Table of minimum direct gaps for crystals that contain sulfur

For 12 crystals that contain sulfur, the minimum direct gaps given below were calculated with rVV10 using Quantum ESPRESSO 7.5. All structures had been relaxed with r2SCAN prior to the calculations reported here. The mean atomic mass is given by the composition alone and requires no calculation of the crystal.

\begin{tabular}{lrrr}
\hline
crystal & structure & mean atomic mass (u) & minimum direct gap (eV) \\
\hline
LiGaS2 & I-42d & 35.2 & 2.9 \\
NaGaS2 & I-42d & 39.2 & 2.5 \\
Na2SrGeS4 & I-42m & 41.8 & 2.5 \\
ZnS & wurtzite & 48.7 & 2.1 \\
ZnS & P6\_3mc & 48.7 & 2.0 \\
Zn4SeS3 & Pm & 54.6 & 1.6 \\
La2SO2 & P-3m1 & 68.4 & 3.0 \\
ZnAg2HgAs2S6 & P1 & 68.7 & 1.5 \\
CdAg2HgAs2S6 & P1 & 72.6 & 1.4 \\
AgSbS2 & R3m & 73.4 & 1.5 \\
Cd4SeS3 & Pm & 78.1 & 0.7 \\
Cd2SeS & Pmn2\_1 & 84.0 & 0.5 \\
\hline
\end{tabular}

Of all entries, the largest minimum direct gap belongs to La2SO2 (3.0 eV) and the smallest minimum direct gap to Cd2SeS (0.5 eV). In most pairs of crystals, the one whose minimum direct gap is larger has the lower mean atomic mass. Take La2SO2 and NaGaS2. The minimum direct gap of La2SO2 is larger, 3.0 eV against 2.5 eV, but its mean atomic mass, 68.4 u, is higher than that of NaGaS2, 39.2 u. Of the entries, 3 contain cadmium. Their minimum direct gap averages 0.9 eV, against 2.2 eV for the others.